We calculated the density and formation energy for 8 crystals of three elements, using PBE in VASP 6.6.1, and collected the results in the table that follows.

\begin{tabular}{lrrr}
\hline
crystal & structure & density (g/cm³) & formation energy (eV/atom) \\
\hline
HfTaO4 & R-3m & 11.0 & -2.867 \\
ZrNbP & Pnma & 6.8 & -0.855 \\
FeNiO2 & P2/m & 6.3 & -0.755 \\
CaZn3Pd2 & Cmmm & 7.0 & -0.538 \\
Al2CuRu & P4mm & 6.7 & -0.493 \\
Nb3V3Fe2 & R3m & 7.9 & -0.041 \\
FeCoPd2 & P4/mmm & 10.0 & -0.019 \\
Fe2CoNi2 & Cm & 8.5 & -0.005 \\
\hline
\end{tabular}

Fe2CoNi2 comes out with the highest formation energy in the table, -0.005 eV/atom, while HfTaO4 has the lowest, -2.867 eV/atom. If you try to line up the formation energies against the densities, no clear pattern comes out for these crystals. Of the crystals here, 4 contain iron. Their mean formation energy is -0.205 eV/atom, against -1.188 eV/atom for the others.